**Computed formation energy and lattice parameter a of crystals of the Cu3Au type**

This table holds the formation energy and lattice parameter a that I calculated for 7 crystals of the Cu3Au type. The calculations were done with r2SCAN in VASP. Unlike the other values, the mean atomic mass follows from the formula alone.

```
crystal  mean atomic mass (u)  formation energy (eV/atom)   a (Å)
CdPb3                  183.50                        0.04  4.8913
MgPb3                  161.48                       -0.01  4.8608
SrIn3                  108.02                       -0.38  4.8314
Sc3Zn                   50.06                       -0.12  4.3953
NbZn3                   72.26                       -0.20  3.9105
MnPd3                   93.55                       -0.38  3.9066
Zn3Al                   55.78                        0.04  3.9053
```

The mean atomic mass and the lattice parameter a tend to rise together: a higher mean atomic mass usually comes with a larger lattice parameter a. An exception is MnPd3: its mean atomic mass (93.55 u) is higher than that of Sc3Zn (50.06 u), yet its lattice parameter a (3.9066 Å) is smaller than that of Sc3Zn (4.3953 Å).

The largest value of lattice parameter a in this set, 4.8913 Å, is that of CdPb3. The smallest, 3.9053 Å, is that of Zn3Al. For the 3 crystals that contain zinc, the lattice parameter a averages 4.0704 Å. For all other crystals in the table it averages 4.6225 Å.